**Crystals of three elements: calculated densities of states near the Fermi level**

The following table summarises calculated densities of states near the Fermi level for 12 crystals of three elements, obtained with rSCAN in GPAW 26.7.0. The geometries were taken from an earlier relaxation with PBEsol. Unlike the other columns, the mean atomic mass does not come from the calculations. It is fixed by the formula of each crystal.

| crystal | structure | DOS within 0.2 eV of the Fermi level (states/eV per atom) | mean atomic mass (u) |
|---|---|---|---|
| SiGe3Pb2 | Cm | 0.069 | 110.06 |
| Li2CuAs | P6_3/mmc | 0.075 | 38.09 |
| BaSrSi4 | P2/m | 0.234 | 56.22 |
| LaRhSi3 | I4mm | 0.333 | 65.22 |
| LaRhPb3 | I4mm | 0.348 | 172.68 |
| CoPtB2 | Pmn2_1 | 0.381 | 68.91 |
| TaGaNi2 | Heusler | 0.506 | 92.01 |
| TaVS5 | I4mm | 0.542 | 56.03 |
| Al2CoNi | Cmmm | 0.591 | 42.90 |
| Fe4Si3Pb | R3 | 0.697 | 64.35 |
| KNi2Se2 | I4/mmm | 1.042 | 62.89 |
| NbCo4Mo | F-43m | 1.694 | 70.76 |

Of the crystals listed, NbCo4Mo has the highest density of states near the Fermi level (1.694 states/eV per atom), while the lowest density of states near the Fermi level belongs to SiGe3Pb2 (0.069 states/eV per atom). Here the density of states near the Fermi level varies without any evident dependence on the mean atomic mass.